# Computed band gap and ionisation energy for films with (110) faces

Here are 10 films with (110) faces. Their band gap and ionisation energy were calculated with LAK in VASP. Relaxation was done separately, with PBE.

| crystal | crystal structure | film | band gap (eV) | ionisation energy (eV) |
|---|---|---|---|---|
| GdVO4(110) | I4_1/amd | 10.3 Å | 3.095 | 7.793 |
| LaYSc2In2N6(110) | – | 10 Å, La at the surface | 0.823 | 3.031 |
| CdTe(110) | zinc blende | 11.7 Å | 1.704 | 5.509 |
| SnS(110) | Pnma | 7.6 Å | 1.384 | 5.280 |
| CdSe(110) | zinc blende | 13.2 Å | 1.708 | 6.092 |
| GaN(110) | zinc blende | 6.4 Å | 1.921 | 6.028 |
| SiC(110) | zinc blende | 20.1 Å, H-capped | 2.373 | 5.338 |
| InP(110) | zinc blende | 10.5 Å | 1.672 | 5.593 |
| GaP(110) | zinc blende | 7.8 Å | 1.822 | 5.793 |
| NbNO(110) | I4_1md | 5.6 Å | 2.289 | 6.643 |

GdVO4(110) has the largest band gap (3.095 eV), LaYSc2In2N6(110) the smallest (0.823 eV). Where the ionisation energy is higher, the band gap is mostly larger as well. Compare CdSe(110) and SiC(110): the ionisation energy of CdSe(110) is higher (6.092 eV against 5.338 eV), while its band gap is smaller (1.708 eV against 2.373 eV). With almost equal ionisation energy (5.280 eV and 5.338 eV), SnS(110) and SiC(110) still differ clearly in band gap (1.384 eV and 2.373 eV).